### Calculated values of refractive index and density for crystals of space group I-42d

The following table holds the refractive index and density of 13 crystals of space group I-42d. Each value was obtained from a PBEsol calculation in the unnamed code.

```
crystal  long-wavelength refractive index  density (g/cm³)
CuPN2                                2.62            5.375
ScCuS2                               2.95            3.540
LiInS2                               2.27            3.444
LiGaSe2                              2.45            4.234
AgBS2                                2.84            4.841
LiAlTe2                              2.51            4.074
NaAlTe2                              2.44            3.841
LiAlO2                               1.69            2.705
Ga2SiS                               3.47            3.886
GeS2                                 2.48            3.225
CaLa2S4                              2.80            4.720
Mg2SeS                               2.11            2.729
LiAlSe2                              2.26            3.480
```

Among these crystals, CuPN2 reaches the highest density. The crystal with the lowest density is LiAlO2. The refractive index broadly follows the density. CuPN2 and Ga2SiS form an exception. The density of CuPN2 (5.375 g/cm³) is higher than that of Ga2SiS (3.886 g/cm³). Even so, the refractive index of CuPN2 (2.62) is lower than that of Ga2SiS (3.47). Similar densities need not mean similar refractive indices. For NaAlTe2 and Ga2SiS the density is 3.841 g/cm³ and 3.886 g/cm³, while the refractive index is 2.44 and 3.47.